## Refractive index, static permittivity, longitudinal speed of sound and Poisson's ratio for crystals with the antifluorite structure

We calculated refractive index, static permittivity, longitudinal speed of sound and Poisson's ratio for 9 crystals with the antifluorite structure. The method was PBEsol. The program was VASP. The results are listed below.

| crystal | long-wavelength refractive index | static relative permittivity | longitudinal speed of sound (km/s) | Poisson's ratio |
|---|---|---|---|---|
| Be2C | 2.65 | 14.45 | 14.48 | 0.0839 |
| Mg2C | 2.97 | 16.65 | 9.07 | 0.1615 |
| Li2Te | 2.25 | 8.27 | 3.87 | 0.2218 |
| Na2O | 1.80 | 7.25 | 6.13 | 0.2287 |
| Na2Te | 2.09 | 7.55 | 3.43 | 0.2597 |
| K2Te | 1.88 | 6.07 | 3.03 | 0.2897 |
| K2O | 1.79 | 8.68 | 4.52 | 0.3022 |
| Rb2Se | 1.85 | 6.16 | 2.74 | 0.3024 |
| Rb2Te | 1.88 | 5.96 | 2.48 | 0.3061 |

Crystals with a higher Poisson's ratio mostly have a lower longitudinal speed of sound. K2O and Na2Te are one exception to this. The Poisson's ratio of K2O is higher (0.3022 against 0.2597). Its longitudinal speed of sound is higher (4.52 km/s against 3.43 km/s). The Poisson's ratio ranges from 0.0839 for Be2C to 0.3061 for Rb2Te. The series Li2Te 0.2218, Na2Te 0.2597, K2Te 0.2897, Rb2Te 0.3061 replaces one element by the next one down its group. Each step raises the Poisson's ratio.